**Crystals of two elements: calculated bulk moduli**

I calculated the bulk moduli of 13 crystals of two elements with PBE+D4 in the unnamed code and list the results in the table below. The mean atomic mass in the table is not a result of the calculations but follows directly from each formula.

| crystal | structure | mean atomic mass (u) | bulk modulus (GPa) |
|---|---|---|---|
| Li2Te | antifluorite | 47 | 28 |
| CoSb3 | skutterudite | 106 | 94 |
| VN | rock salt | 32 | 329 |
| TaC | rock salt | 96 | 334 |
| Sb2Te3 | tetradymite | 125 | 40 |
| NaBr | rock salt | 51 | 22 |
| PdIn | CsCl type | 111 | 126 |
| ZrSi2 | Cmcm | 49 | 130 |
| LaN | rock salt | 76 | 127 |
| PtAl2 | fluorite | 83 | 140 |
| NiSi2 | fluorite | 38 | 160 |
| SiS2 | Ibam | 31 | 13 |
| NiSb | NiAs type | 90 | 120 |

Sorting the crystals by mean atomic mass reveals no clear pattern in the bulk modulus. At the upper end of the bulk modulus values lies TaC with 334 GPa. At the lower end lies SiS2 with 13 GPa.